**Nickel vacancies and their calculated outward shift of the neighbours, density of states near the Fermi level and defect formation energy**

For 10 nickel vacancies, the outward shift of the neighbours, density of states near the Fermi level and defect formation energy given below were calculated at the PBEsol level using VASP.

| crystal | crystal structure | defect | mean outward shift of neighbours (Å) | DOS within 0.4 eV of the Fermi level (states/eV per atom) | defect formation energy (eV) |
|---|---|---|---|---|---|
| Ni2P | P-62m | Ni vacancy (4-fold site), cell of 26 atoms | -0.085 | 0.54 | 1.03 |
| CoNiSi4 | P4/mmm | Ni vacancy, cell of 23 atoms | -0.060 | 0.24 | 2.72 |
| Ni2B | I4/mcm | Ni vacancy, cell of 23 atoms | -0.030 | 0.62 | 1.25 |
| ScNi2 | cubic Laves | Ni vacancy, cell of 23 atoms | -0.024 | 0.81 | 2.30 |
| HfAlNi | P-62m | Ni vacancy (9-fold site), cell of 26 atoms | -0.010 | 0.55 | 2.56 |
| NiW | P4/mmm | Ni vacancy, cell of 31 atoms | -0.009 | 0.87 | 2.55 |
| NaLaNi4Si2 | P-6m2 | Ni vacancy (site 2 of 2), cell of 31 atoms | -0.004 | 0.64 | 0.72 |
| TaNi5 | F-43m | Ni vacancy (16-fold site), cell of 23 atoms | 0.005 | 0.89 | 2.17 |
| NiSe2 | Pa-3 | Ni vacancy, cell of 23 atoms | 0.021 | 0.60 | 1.08 |
| BaNi2P4 | I4/mmm | Ni vacancy, cell of 27 atoms | 0.047 | 0.37 | 1.72 |

Comparing density of states near the Fermi level with outward shift of the neighbours across the table reveals no clear trend. Among the crystals listed, the Ni vacancy in BaNi2P4 has the largest outward shift of the neighbours (0.047 Å) and the Ni vacancy in Ni2P the smallest (-0.085 Å). Although their density of states near the Fermi level is almost equal, at 0.54 states/eV per atom for the Ni vacancy in Ni2P and 0.55 states/eV per atom for the Ni vacancy in HfAlNi, the two differ markedly in outward shift of the neighbours: -0.085 Å against -0.010 Å.